# Crystals that contain arsenic: calculated mean nearest-neighbour distances

Here are the mean nearest-neighbour distances I calculated for 10 crystals that contain arsenic, using r2SCAN as implemented in GPAW 26.7.0. The mean atomic mass follows from the formula of each crystal and is not one of the calculated results.

| crystal | mean atomic mass (u) | mean nearest-neighbour distance (Å) |
|---|---|---|
| InAs (zinc blende) | 94.9 | 2.6426 |
| In3AsP2 (P3m1) | 80.2 | 2.5673 |
| Nb4AsP3 (Pmm2) | 67.4 | 2.5489 |
| AlIn5As2P4 (Pmm2) | 72.9 | 2.5045 |
| Ga2InAs3 (P3m1) | 79.8 | 2.4978 |
| Al5GaAs6 (Cm) | 54.5 | 2.4596 |
| Al6As5P (Pm) | 47.3 | 2.4311 |
| GaB2As3 (Imm2) | 52.7 | 2.1377 |
| B4BiAsP2 (Pmm2) | 48.6 | 2.0450 |
| CsHgAs3O6 (R3) | 59.5 | 1.9086 |

The mean nearest-neighbour distance follows the mean atomic mass fairly well, in the sense that crystals whose mean atomic mass is higher mostly have a larger mean nearest-neighbour distance too. An example that does not follow the pattern is CsHgAs3O6, whose mean atomic mass of 59.5 u exceeds the 47.3 u of Al6As5P, while the mean nearest-neighbour distance of CsHgAs3O6 (1.9086 Å) is smaller than that of Al6As5P (2.4311 Å). The largest mean nearest-neighbour distance belongs to InAs and the smallest mean nearest-neighbour distance belongs to CsHgAs3O6, with values of 2.6426 Å and 1.9086 Å.